For each of 10 films that contain sulfur, the following table gives the band gap, electron affinity and ionisation energy as calculated with PBE+D3(BJ) in SIESTA 5.4.2. Prior to computing the properties, each structure was relaxed with PBE.

| crystal | crystal structure | film | band gap (eV) | electron affinity (eV) | ionisation energy (eV) |
|---|---|---|---|---|---|
| Mg5Se2S3(11-20) | R3m | 6.2 Å | 2.97 | 2.9 | 5.897 |
| ZnS(11-20) | R3m | 7.7 Å | 2.94 | 3.1 | 6.066 |
| Zn4CdTeS4(11-20) | R3m | 4.0 Å | 2.91 | 3.1 | 5.993 |
| CdSO4(100) | Pmn2_1 | 9.9 Å | 2.68 | 4.6 | 7.327 |
| Mg2ZnTe2S(11-20) | P3m1 | 8.7 Å | 2.12 | 3.6 | 5.673 |
| Ga2S3(010) | Cc | 6.6 Å | 2.05 | 3.9 | 5.958 |
| Ga2TeS2(100) | I4_1md | 7.2 Å | 2.00 | 3.1 | 5.145 |
| Cd5Se2S3(11-20) | R3m | 8.5 Å | 1.71 | 4.1 | 5.797 |
| Rb2S3(100) | Cmc2_1 | 15.1 Å | 1.36 | 2.7 | 4.023 |
| CuAgS(010) | Cmcm | 10.3 Å | 0.56 | 4.3 | 4.840 |

Among these crystals, Mg5Se2S3(11-20) has the largest band gap, 2.97 eV, and CuAgS(010) the smallest band gap, 0.56 eV. Moving to entries with a higher ionisation energy, one usually finds that the band gap is larger as well. This does not hold for CdSO4(100) compared with Mg5Se2S3(11-20). With a higher ionisation energy, 7.327 eV versus 5.897 eV, CdSO4(100) nonetheless has a smaller band gap, 2.68 eV versus 2.97 eV. A similar ionisation energy does not guarantee a similar band gap: Mg5Se2S3(11-20) and Cd5Se2S3(11-20) have 5.897 eV and 5.797 eV, respectively, but 2.97 eV and 1.71 eV.